We calculated the Young's modulus, formation energy and bulk modulus of 14 crystals of space group P4/mmm. The method was PBEsol, and the program was the unnamed code.

```
crystal    Young's modulus (GPa)  formation energy (eV/atom)  bulk modulus (GPa)
SiGePb6O2                   59.7                      -0.125                  63
Al6CuW                      77.0                       0.002                 120
ZrVGe2                      91.8                      -0.258                 116
Sc2AlGa                    100.1                      -0.544                  81
Ti2CuRh                    112.5                      -0.411                 176
Zr4AgAu                    116.5                      -0.280                 122
Ba2NbBiO6                  157.9                      -2.411                 121
AlCu2Mo3                   160.5                       0.122                 212
TiTa3Ru2                   177.0                      -0.270                 229
Ba2TaSnO6                  199.1                      -2.646                 135
Ba2NbInO6                  210.1                      -2.643                 148
AlCu2Mo                    216.3                      -0.019                 182
TaNbP2                     219.5                      -0.603                 192
NbVMo2                     225.6                      -0.089                 235
```

- Of all crystals listed, AlCu2Mo3 has the highest formation energy (0.122 eV/atom). Ba2TaSnO6 has the lowest formation energy (-2.646 eV/atom).
- Within this set, the Young's modulus does not follow the formation energy in any evident way.
- Averaged over the 3 crystals that contain barium, the formation energy is -2.567 eV/atom. Averaged over the rest, it is -0.225 eV/atom.